**Table of volume per atom, formation energy and minimum optical phonon frequency for a set of crystals that contain gold**

For this screening we calculated the volume per atom, formation energy and minimum optical phonon frequency of 19 crystals that contain gold using PET-OMat-S as implemented in UPET, and the results are collected in the table. The mean atomic mass listed for each crystal is fixed by its formula and is not an outcome of the calculations.

```
crystal,volume per atom (Å³),mean atomic mass (u),formation energy (eV/atom),min. optical phonon at Γ (cm⁻¹)
CoAuTe4 (P2_1/c),24.364,127.7,-0.1067,29.6
Fe2Co3Au3 (Pmmm),13.880,109.9,0.1299,68.2
LaYAu2Bi4 (P4mm),27.601,182.2,-0.5715,29.2
AlNiCuAu (F-43m),13.658,86.5,-0.2338,127.5
ZnNiAuPd (F-43m),14.360,106.9,-0.2050,113.9
MgAuP (P-62m),17.729,84.1,-0.3099,-70.7
ErScGaAu (F-43m),21.258,119.7,-0.6930,36.4
InCuAuSb (P3m1),21.241,124.3,-0.1007,78.7
Li2AuSn (F-43m),17.445,82.4,-0.5482,108.6
AlAuC2N4 (C2/m),12.262,38.0,-0.1659,117.3
In3Ag2Au3Pd4 (P-3m1),17.768,131.4,-0.2965,29.3
In2AuSb2 (C2/c),25.794,134.0,-0.0781,40.8
CdAu2Sn (F-43m),21.202,156.3,0.0018,48.1
Ni2AuSn (F-43m),15.158,108.3,0.0267,109.1
Sr2AgAuP2 (P-6m2),23.663,90.3,-0.8419,61.6
Zn3Al5Au4 (P-42m),18.757,93.2,-0.3194,58.8
Zn6Ni5Au (Pmmm),12.707,73.6,-0.2375,83.0
InAu2Sb (P2_1/m),23.073,157.6,-0.1266,30.2
NaAuBr2 (R-3m),26.160,94.9,-0.7540,-39.3
```

The volume per atom and the minimum optical phonon frequency pull in opposite directions. A larger volume per atom usually means a lower minimum optical phonon frequency. Compare In2AuSb2 with MgAuP: the volume per atom is larger for In2AuSb2 (25.794 Å³ against 17.729 Å³), while the minimum optical phonon frequency is higher (40.8 cm⁻¹ against −70.7 cm⁻¹). LaYAu2Bi4 stands out with the largest volume per atom in the table (27.601 Å³), and AlAuC2N4 has the smallest volume per atom (12.262 Å³).

In the phonon table, a negative frequency stands for an imaginary one. It means the structure is not stable in this form.